For 7 crystals that contain sulfur, the band gaps were computed with HSE03 using the unnamed plane-wave code, and the results are given in the table. The geometries come from an earlier relaxation with PBE+D3(BJ). The chemical formula fixes the mean atomic mass, so this quantity requires no calculation.

| crystal | band gap (eV) | mean atomic mass (u) |
|---|---|---|
| ZrSnS4 (P2/m) | 0.335 | 56.36 |
| NbSeS (P3m1) | 0.000 | 67.98 |
| Sn2Se3S (P3m1) | 1.005 | 84.40 |
| ZrWS4 (P-6m2) | 0.000 | 67.22 |
| ReSeS (P3m1) | 0.000 | 99.08 |
| W3MoS8 (Imm2) | 1.214 | 75.33 |
| W3MoS4O4 (Cm) | 1.165 | 69.98 |

The mean atomic mass and the band gap of these crystals show no evident connection.